The table lists the density, formation energy, volume per atom and density of states near the Fermi level of 13 crystals of space group Immm, calculated with PBEsol in CP2K.

```
crystal   density (g/cm³)  formation energy (eV/atom)  volume per atom (Å³)  DOS within 0.2 eV of the Fermi level (states/eV per atom)
Sr2PdSe3            5.385                      -1.309                26.653                                                      0.478
Y2TaAs3O            6.797                      -1.314                20.923                                                      0.190
Y2TaP3O             5.739                      -1.483                19.332                                                      0.137
Ba2PdO3             6.737                      -2.019                17.628                                                      0.182
TiAl2               3.496                      -0.189                16.123                                                      0.951
PdPb2O3             9.838                      -0.809                16.002                                                      0.162
Al2Cu               4.496                      -0.073                14.466                                                      0.337
PtRu3              14.397                       0.416                14.368                                                      1.422
AlRu3              10.229                      -0.099                13.400                                                      0.904
Al2Ni               4.706                      -0.384                13.250                                                      0.261
NiRu3              11.663                       0.329                12.882                                                      1.115
TaAl2N3O            5.829                      -0.672                11.921                                                      0.197
Ta2NbC3            12.444                      -0.709                10.916                                                      0.306
```

The density of states near the Fermi level mostly rises with the formation energy: a higher formation energy tends to come with a higher density of states near the Fermi level. The trend fails for Al2Ni against Sr2PdSe3. With the higher formation energy (-0.384 eV/atom against -1.309 eV/atom), Al2Ni has the lower density of states near the Fermi level (0.261 states/eV per atom against 0.478 states/eV per atom). The 3 crystals that contain ruthenium have a mean formation energy of 0.215 eV/atom, the others one of -0.896 eV/atom. The formation energy is highest for PtRu3, at 0.416 eV/atom, and lowest for Ba2PdO3, at -2.019 eV/atom.